For 13 crystals of three elements, we calculated the bulk modulus and elastic constant C13 with SevenNet-0 as implemented in SevenNet.

| crystal | structure | bulk modulus (GPa) | C13 (GPa) |
|---|---|---|---|
| K2IBr | P4/mmm | 14.92 | 6 |
| K5NaTe3 | P-62m | 17.57 | 5 |
| TiTl2F6 | P-3m1 | 24.79 | 16 |
| In5As2P3 | I-4m2 | 52.51 | 38 |
| Al7As6P | R3m | 72.31 | 43 |
| ThGeTe | I4/mmm | 72.71 | 59 |
| HfZn3Ga3 | R-3m | 75.21 | 48 |
| LiNbO3 | R-3c | 126.93 | 85 |
| SrPt6B2 | P6/mmm | 152.38 | 106 |
| ZrSi2C3 | P3m1 | 192.87 | 116 |
| Sc3InN4 | P4/mmm | 195.82 | 130 |
| CoCuMo2 | P4/mmm | 304.47 | 303 |
| Ta5NbC6 | P-6 | 305.66 | 236 |

Crystals with a higher elastic constant C13 tend to have a higher bulk modulus as well. The tendency does not hold for K2IBr and K5NaTe3. Although K2IBr has a higher elastic constant C13, 6 GPa compared with 5 GPa, its bulk modulus of 14.92 GPa is lower than the 17.57 GPa of K5NaTe3. The bulk modulus is highest for Ta5NbC6 and lowest for K2IBr.